**Crystals of space group P2 that contain silicon, calculated band gaps**

The table below lists the band gaps of 9 crystals of space group P2 that contain silicon, calculated with PBEsol in GPAW. The crystal structures had been relaxed with PBE before these calculations. Unlike the other columns, the mean atomic mass followed directly from the formula.

| crystal | mean atomic mass (u) | band gap (eV) |
|---|---|---|
| Zr3SiGe2O12 | 35.5 | 4.461 |
| TiSiO4 | 23.3 | 3.584 |
| SiGe2Sn3O12 | 40.1 | 2.242 |
| TiSiS4 | 34.0 | 0.941 |
| TiSiSe4 | 65.3 | 0.496 |
| Zr2TiMoSi8 | 45.9 | 0.000 |
| LaScSi2Ge2 | 64.2 | 0.000 |
| Hf2TiMoSi8 | 60.5 | 0.000 |
| ZrTaSi2Ge2 | 78.9 | 0.000 |

In the series TiSiO4 3.584 eV, TiSiS4 0.941 eV, TiSiSe4 0.496 eV, where one element moved down its group, the band gap decreased at every step. In most cases, the crystals with the larger band gap showed the lower mean atomic mass. TiSiSe4 and Zr2TiMoSi8 went against the tendency. The band gap was larger for TiSiSe4 (0.496 eV) than for Zr2TiMoSi8 (0.000 eV), while the mean atomic mass of TiSiSe4 (65.3 u) was higher than that of Zr2TiMoSi8 (45.9 u). The 3 crystals that contain oxygen had a mean band gap of 3.429 eV, the others one of 0.239 eV.

Calculated with PBEsol, band gaps are usually below the measured ones.